# The elastic constant C12 and mean nearest-neighbour distance of crystals of space group P6_3mc from calculation

Using SevenNet 0.13.0, I obtained the elastic constant C12 and mean nearest-neighbour distance of 9 crystals of space group P6_3mc at the SevenNet-0 level. These calculated values are listed in the table. The mean atomic mass follows from the formula and does not depend on the calculations.

| crystal | C12 (GPa) | mean nearest-neighbour distance (Å) | mean atomic mass (u) |
|---|---|---|---|
| WSiC2 | 175 | 1.918 | 59 |
| AlGa2N3 | 143 | 1.933 | 35 |
| VMnFe4 | 109 | 2.403 | 55 |
| Y2AlN3 | 106 | 2.094 | 41 |
| AlIn2N3 | 105 | 2.040 | 50 |
| ErNbInC | 84 | 2.476 | 97 |
| YNbInC | 70 | 2.493 | 77 |
| MgAuSn | 64 | 2.802 | 113 |
| CaGaAsO | 32 | 2.141 | 50 |

The elastic constant C12 and the mean nearest-neighbour distance broadly run against each other in this table. A higher elastic constant C12 usually comes with a smaller mean nearest-neighbour distance. I find a departure from this tendency in VMnFe4 and AlIn2N3. The elastic constant C12 is 109 GPa for VMnFe4 and 105 GPa for AlIn2N3, so it is higher for VMnFe4, yet the mean nearest-neighbour distance of VMnFe4, 2.403 Å, is larger than the 2.040 Å of AlIn2N3. I also find the opposite behaviour for ErNbInC and CaGaAsO, where the higher elastic constant C12 belongs to ErNbInC (84 GPa, compared with 32 GPa for CaGaAsO) but the mean nearest-neighbour distance of ErNbInC, 2.476 Å, is larger than the 2.141 Å obtained for CaGaAsO. The elastic constant C12 ranges from 32 GPa for CaGaAsO to 175 GPa for WSiC2.